For 7 crystals that contain oxygen, the table shows the volume per atom and density. These were obtained from rev-vdW-DF2 calculations in Quantum ESPRESSO. The mean atomic mass in the table was not calculated. It is taken from the formula.

```
crystal,structure,mean atomic mass (u),volume per atom (Å³),density (g/cm³)
Pb3TeO6,P2_1/m,84.52,18.4,7.6
Pb3SO6,P2_1/m,74.97,16.7,7.5
TaPb2BiO6,Pmm2,90.03,16.9,8.8
NiSO,R3m,35.58,13.3,4.4
SnPbO2,P2_1/m,89.48,19.2,7.8
PbO,Pbcm,111.60,19.8,9.4
Pb3SeO6,P2_1/m,79.66,17.4,7.6
```

- Of all crystals in the table, PbO has the largest volume per atom, at 19.8 Å³. The smallest volume per atom belongs to NiSO, at 13.3 Å³.
- As a tendency, the mean atomic mass is higher in crystals whose volume per atom is larger. This does not hold for every pair.
- Pb3TeO6 does not fit the pattern when set beside TaPb2BiO6. Its volume per atom is larger (18.4 Å³ against 16.9 Å³). Its mean atomic mass is lower (84.52 u against 90.03 u).
- Consider Pb3SO6 16.7 Å³, Pb3SeO6 17.4 Å³, Pb3TeO6 18.4 Å³. Only one element changes, going down its group. The volume per atom grows each time.